None of the values below were measured. The distance to the site's neighbours and change in volume per atom of these 13 point defects in crystals that contain selenium were calculated with PBE+D3(BJ) in VASP 6.6.1.

```
crystal	crystal structure	defect	mean distance to neighbours (Å)	change in volume (%)
Bi3Se4	R-3m	25% S	2.96	-2.900
ScSbTe2Se	R3m	P-doped, cell of 35 atoms	2.54	-2.065
GaInSe2	P-3m1	Zn-doped, cell of 32 atoms	2.46	-1.923
WSnSeS3	P3m1	P-doped, cell of 24 atoms	2.45	-1.613
W2TeSe3	P3m1	As-doped, cell of 24 atoms	2.56	-1.399
Ga2TeSe	P6_3mc	As-doped, cell of 32 atoms	2.46	-1.214
Sn2TeSeS2	P3m1	As-doped, cell of 24 atoms	2.70	-1.147
Sb2Te2Se	R3m	Mg-doped, cell of 35 atoms	2.88	-0.989
W2SeS3	P3m1	As-doped, cell of 24 atoms	2.52	0.093
BiSbTe2Se	R3m	7.14% I, +1.5% biaxial strain in the (0001) plane	3.22	0.103
Bi2Se3	R-3m	16.7% Cl, −1% biaxial strain in the (0001) plane	2.90	1.278
Hf4TiSe10	C2/m	12.5% Bi	2.85	1.629
Mo2SeS3	Cm	25% Ta	2.48	1.747
```

Mo2SeS3 with 25% Ta tops the list for change in volume per atom with 1.747 %, while Bi3Se4 with 25% S comes last with -2.900 %. No clear pattern links change in volume per atom and distance to the site's neighbours among these crystals.